Crystals that contain nitrogen compared by densities

This entry covers 7 crystals that contain nitrogen. Their densities were calculated with LDA, using VASP 6.6.1. Mean atomic masses are taken from the formulas.

```
crystal            mean atomic mass (u)  density (g/cm³)
Os2P2IN (Pc)                         97            10.44
HfCdN2 (P3m1)                        80            10.12
Zr2CN (C2/m)                         52             7.16
Y2ScAlN4 (R-3m)                      38             5.40
Sc2Al2InN5 (C2/m)                    33             5.39
Mg3GaN (Pm-3m)                       31             3.49
Al4P3N (Amm2)                        27             2.59
```

Sorted by mean atomic mass, the crystals stand in exactly the same order as sorted by density. There is no exception.